# Bulk modulus and maximum zone-centre phonon frequency without LO shift for a set of crystals of two elements

Each row gives the calculated bulk modulus and maximum zone-centre phonon frequency without LO shift of one of 8 crystals of two elements (PBEsol, VASP 6.6.1).

| crystal | structure | bulk modulus (GPa) | max. phonon at Γ, no LO shift (cm⁻¹) |
|---|---|---|---|
| CuIr2 | I4/mcm | 284 | 461.0 |
| BaSi2 | P4_132 | 58 | 367.9 |
| CoSi2 | fluorite | 195 | 344.6 |
| MgAl3 | Cmmm | 69 | 327.9 |
| Cu5Ag | P4/mmm | 154 | 248.4 |
| NiCu2 | Immm | 187 | 246.1 |
| CaTl | CsCl type | 37 | 133.8 |
| TlBr | CsCl type | 27 | 39.5 |

Crystals with a higher bulk modulus mostly have a higher maximum zone-centre phonon frequency without LO shift as well. NiCu2 goes against this: its bulk modulus is higher than that of BaSi2 (187 GPa against 58 GPa), yet its maximum zone-centre phonon frequency without LO shift is lower (246.1 cm⁻¹ against 367.9 cm⁻¹). The bulk modulus ranges from 27 GPa for TlBr to 284 GPa for CuIr2. Averaged over the 3 crystals that contain copper, the bulk modulus is 208 GPa, against 77 GPa for the remainder.